For 6 crystals that contain europium, the volume per atom and density were calculated with PBEsol, using the unnamed code, and are listed in the table. The mean atomic mass is not a result of the calculations. It follows directly from the formula.

| crystal | structure | volume per atom (Å³) | mean atomic mass (u) | density (g/cm³) |
|---|---|---|---|---|
| EuRe3 | Cu3Au type | 16.8 | 177.6 | 17.6 |
| EuMnSbF | P4/nmm | 18.5 | 86.9 | 7.8 |
| EuO | rock salt | 15.3 | 84.0 | 9.1 |
| Eu2O3 | P-3m1 | 14.1 | 70.4 | 8.3 |
| SrEuMgWO6 | F-43m | 12.3 | 54.4 | 7.4 |
| Ca5EuH9Br3 | P1 | 14.8 | 33.4 | 3.8 |

As a rule, the density is higher where the mean atomic mass is higher, though the trend is not strict. The trend does not hold for EuMnSbF and EuO. Although EuMnSbF has a higher mean atomic mass (86.9 u versus 84.0 u), its density is lower, at 7.8 g/cm³ compared with 9.1 g/cm³.

EuMnSbF has heavier atoms than EuO, yet it is less dense. This is explained by its volume per atom of 18.5 Å³, compared with 15.3 Å³, as density is mass over volume per atom. Among these crystals, EuRe3 has the highest density (17.6 g/cm³) and Ca5EuH9Br3 the lowest (3.8 g/cm³).

Whether every crystal here can be made is beyond what these calculations show. Some of them exist only on paper.